## Table of maximum shift of a host atom, outward shift of the neighbours and defect formation energy for point defects in crystals that contain tellurium

This entry covers 16 point defects in crystals that contain tellurium. Their maximum shift of a host atom, outward shift of the neighbours and defect formation energy were calculated with PBEsol, using GPAW.

| crystal | crystal structure | defect | max. shift of a host atom (Å) | mean outward shift of neighbours (Å) | defect formation energy (eV) |
|---|---|---|---|---|---|
| HfTaTe2S2 | – | Hf vacancy, sheet, cell of 35 atoms | 0.2 | -0.112 | 3.63 |
| Rb2Te | antifluorite | Te vacancy, cell of 23 atoms | 0.1 | 0.061 | 3.48 |
| Mg3TeC | Pm-3m | Te vacancy, cell of 39 atoms | 0.0 | -0.045 | 3.06 |
| Zn3Cd3Te5Se | P3m1 | Cd-on-Te antisite (site 5 of 5), cell of 36 atoms | 0.9 | -0.055 | 2.54 |
| Ge6TeSe2S3 | P3m1 | Se vacancy (site 1 of 2), cell of 35 atoms | 0.3 | -0.136 | 2.49 |
| TaNbTe8 | P422 | Nb vacancy, cell of 39 atoms | 0.3 | -0.153 | 2.26 |
| Ga6TeSe5 | – | Ga vacancy (next to 1 Ga, 2 Se and 1 Te), sheet, cell of 35 atoms | 1.4 | -0.268 | 2.08 |
| SnPb3Te4 | Pm-3m | Pb vacancy, cell of 31 atoms | 0.1 | -0.023 | 1.84 |
| CrSiTe3 | – | Cr-on-Si antisite, sheet, cell of 30 atoms | 0.6 | -0.106 | 1.35 |
| GeBi2Te4 | – | Te vacancy (next to 3 Bi), sheet, cell of 27 atoms | 0.2 | -0.100 | 1.21 |
| Zn2HgTe2Se | P3m1 | Te vacancy (next to 3 Hg and 1 Zn), cell of 23 atoms | 0.7 | -0.390 | 1.20 |
| MnBi2Te4 | – | Te-on-Bi antisite, sheet, cell of 28 atoms | 1.1 | 0.148 | 1.05 |
| GeTe | R3m | Ge-on-Te antisite, −1.5% biaxial strain in the (0001) plane, cell of 32 atoms | 0.3 | -0.208 | 1.00 |
| ZrHf2TeSe5 | – | Te-on-Se antisite (site 3 of 5), sheet, cell of 27 atoms | 0.0 | 0.027 | 0.79 |
| BiSb3Te3Se3 | – | Se-on-Te antisite (site 3 of 3), sheet, cell of 20 atoms | 0.0 | -0.027 | -0.18 |
| Li3NbTe2S2 | Cmm2 | S-on-Te antisite, cell of 32 atoms | 0.3 | -0.293 | -1.17 |

Of all entries, the Hf vacancy in HfTaTe2S2 shows the highest defect formation energy (3.63 eV). The lowest defect formation energy belongs to the S-on-Te antisite in Li3NbTe2S2 (-1.17 eV). The defect formation energy and the outward shift of the neighbours show no clear relation in this table. The 3 crystals that contain bismuth have a mean defect formation energy of 0.69 eV. The others have a mean of 1.89 eV. The Te vacancy in GeBi2Te4 and the Te vacancy in Zn2HgTe2Se are close in defect formation energy: 1.21 eV and 1.20 eV. In outward shift of the neighbours they are far apart: -0.100 Å and -0.390 Å.